Crystals that contain vanadium: density, volume per atom and maximum atomic spin moment

The table lists the density, volume per atom and maximum atomic spin moment of 20 crystals that contain vanadium, calculated with PBEsol in VASP. Unlike the other columns, the mean atomic mass follows directly from the formula.

```
crystal,density (g/cm³),mean atomic mass (u),volume per atom (Å³),max. spin moment of an atom (μB)
NaVO2 (C2/m),4.393,26.48,10.01,1.48
TiV3O8 (Cm),4.037,27.39,11.27,1.07
TiNbV2O8 (Immm),4.926,30.89,10.41,1.29
NbVCr2O8 (Pmmm),5.157,31.32,10.08,2.45
TiNb2VO8 (C222),4.740,34.38,12.04,1.89
YVO3 (P6_3/mmc),5.102,37.57,12.23,1.57
Ti2NbVS8 (Pmmm),3.676,41.34,18.67,0.36
V2FeSi (Heusler),6.335,46.45,12.18,1.93
TaV2C3 (P-62c),8.916,53.14,9.90,0.62
VCo8Si2Ge (Pm),8.524,54.27,10.57,0.43
V6NiGe (Pm-3),7.162,54.62,12.66,0.21
NdV2PbO5 (P4/mmm),8.265,59.26,11.91,2.95
HfVIrWO8 (Pmmm),9.114,61.12,11.14,1.47
HfVN2 (P4/mmm),10.562,64.36,10.12,0.76
VTeO (Cmmm),6.708,64.85,16.05,1.72
V2NiIrSi2 (R3m),7.875,68.16,14.37,0.70
Ti3VCo8Sn4 (Pm-3m),8.826,71.30,13.42,1.03
Hf2VN3 (P2/m),11.748,74.99,10.60,1.22
HfVFe2 (Heusler),10.800,85.28,13.11,0.68
VPd4Ge (P-6m2),10.510,91.54,14.46,1.42
```

NdV2PbO5 shows the largest maximum atomic spin moment, 2.95 μB, while V6NiGe shows the smallest maximum atomic spin moment, 0.21 μB. In these data, the mean atomic mass gives no clear indication of the maximum atomic spin moment. Although TiNbV2O8 and NbVCr2O8 differ little in mean atomic mass, with 30.89 u and 31.32 u, the maximum atomic spin moment is 1.29 μB for TiNbV2O8 and 2.45 μB for NbVCr2O8.